**Volume per atom, net spin moment per atom outside the frozen 4f shells and formation energy across crystals that contain manganese**

VASP 6.6.1 calculations at the PBE level gave the volume per atom, net spin moment per atom outside the frozen 4f shells and formation energy of the 8 crystals that contain manganese listed here. Unlike the other columns, the mean atomic mass follows directly from the formula.

| crystal | structure | volume per atom (Å³) | net moment per atom, without frozen 4f (μB) | mean atomic mass (u) | formation energy (eV/atom) |
|---|---|---|---|---|---|
| Tb10Mn6AlIn3 | R3 | 24.23 | 0.746 | 115 | 0.01 |
| Dy3Mn2Sn9 | Immm | 25.31 | 0.422 | 119 | -0.18 |
| Ho3MnSe6 | Cmc2_1 | 25.84 | 0.400 | 102 | -1.72 |
| Dy3Mg2Mn13 | C2/m | 15.37 | 0.262 | 69 | 0.11 |
| Pr6MnCd16Pt7 | Fm-3m | 21.91 | 0.049 | 135 | -0.41 |
| TbMnSi | Pnma | 18.60 | 0.000 | 81 | -0.53 |
| Er2Mn3B6 | Cmmm | 10.68 | 0.000 | 51 | -0.49 |
| HoMn6Al6 | Immm | 14.50 | 0.000 | 50 | -0.25 |

Crystals with a larger volume per atom mostly have a larger net spin moment per atom outside the frozen 4f shells. Ho3MnSe6 runs against this: its volume per atom is larger than that of Tb10Mn6AlIn3 (25.84 Å³ against 24.23 Å³), but its net spin moment per atom outside the frozen 4f shells is smaller (0.400 μB against 0.746 μB).